**Computed minimum direct gaps for crystals of space group Cmcm**

The minimum direct gaps of the 9 crystals of space group Cmcm in the following table are calculated values, obtained with mBJ as implemented in VASP. Each structure entered these calculations after a prior relaxation with r2SCAN. Unlike the other columns, the mean atomic mass is derived from the formula rather than calculated.

```json
[
  {"crystal": "Ag2Te", "mean atomic mass (u)": 114, "minimum direct gap (eV)": 0.9},
  {"crystal": "Ag2Se", "mean atomic mass (u)": 98, "minimum direct gap (eV)": 1.2},
  {"crystal": "CuAgS", "mean atomic mass (u)": 68, "minimum direct gap (eV)": 0.6},
  {"crystal": "CaTeO4", "mean atomic mass (u)": 39, "minimum direct gap (eV)": 4.9},
  {"crystal": "Ga2O3", "mean atomic mass (u)": 37, "minimum direct gap (eV)": 3.7},
  {"crystal": "CaSeO4", "mean atomic mass (u)": 31, "minimum direct gap (eV)": 6.8},
  {"crystal": "ZrAl2O5", "mean atomic mass (u)": 28, "minimum direct gap (eV)": 5.9},
  {"crystal": "CaSO4", "mean atomic mass (u)": 23, "minimum direct gap (eV)": 8.3},
  {"crystal": "Al2SiO5", "mean atomic mass (u)": 20, "minimum direct gap (eV)": 7.8}
]
```

Among the entries, CaSO4 has the largest minimum direct gap at 8.3 eV, while CuAgS has the smallest, at 0.6 eV. In general, a higher mean atomic mass goes along with a smaller minimum direct gap in this set. Ag2Te and CuAgS go against this: Ag2Te has the higher mean atomic mass of the two (114 u against 68 u), yet its minimum direct gap is larger (0.9 eV against 0.6 eV). Going down the group in the series CaSO4 8.3 eV, CaSeO4 6.8 eV, CaTeO4 4.9 eV, the minimum direct gap falls at each step. Averaged over the 6 entries that contain oxygen, the minimum direct gap is 6.2 eV, compared with 0.9 eV for the rest.